Calculated values of the mean nearest-neighbour distance, formation energy, density and density of states near the Fermi level for 9 crystals of space group C2/m that contain selenium are collected in the table. The calculations used r2SCAN in VASP.

\begin{tabular}{lrrrr}
\hline
crystal & mean nearest-neighbour distance (Å) & formation energy (eV/atom) & density (g/cm³) & DOS within 0.2 eV of the Fermi level (states/eV per atom) \\
\hline
Ti3Se4 & 2.5868 & -1.3553 & 5.3 & 0.568 \\
Cd4Te2SeS & 2.8502 & -0.4968 & 6.8 & 0.217 \\
Cd4Te3Se & 2.9253 & -0.4455 & 7.0 & 0.339 \\
Zn4Te2SeS & 2.6429 & -0.3665 & 6.4 & 0.238 \\
Zn5Te3Se2 & 2.6540 & -0.3303 & 6.6 & 0.299 \\
RuSe4 & 2.4297 & -0.1886 & 6.4 & 0.274 \\
Ag3BiSe4 & 2.6829 & -0.1873 & 7.6 & 0.378 \\
CdHg4Te3Se2 & 2.8961 & -0.1532 & 9.0 & 0.408 \\
OsSe4 & 2.4380 & -0.0557 & 7.6 & 0.268 \\
\hline
\end{tabular}

A higher formation energy mostly goes with a higher density in this table. The tendency does not hold for RuSe4 and Cd4Te3Se: RuSe4 has the higher formation energy, -0.1886 eV/atom against -0.4455 eV/atom, but a lower density, 6.4 g/cm³ against 7.0 g/cm³. Grouping the crystals helps here: the 3 that contain cadmium have a mean density of 7.6 g/cm³, the rest a mean of 6.7 g/cm³. CdHg4Te3Se2 has the highest density in the table, 9.0 g/cm³, and Ti3Se4 the lowest, 5.3 g/cm³.